**Crystals that contain tantalum: calculated formation energy and density**

We calculated the formation energy and density of 6 crystals that contain tantalum with BLYP in SIESTA. The table gives the values.

| crystal | structure | formation energy (eV/atom) | density (g/cm³) |
|---|---|---|---|
| Ta2O5 | Pbam | -3.044 | 5.82 |
| Li3TaO4 | Pmn2_1 | -2.730 | 4.53 |
| Ta2O5 | Pmmn | -3.079 | 7.25 |
| ScTaPd2Si2 | R3m | -0.549 | 7.26 |
| Ta6CN2 | P312 | -0.881 | 14.79 |
| TaMn4Al8 | I4/mmm | -0.251 | 5.45 |

Ta6CN2 gave the highest density of all the crystals listed (14.79 g/cm³), and Li3TaO4 gave the lowest density (4.53 g/cm³). Comparing the formation energy with the density gave no clear pattern for the crystals in the table.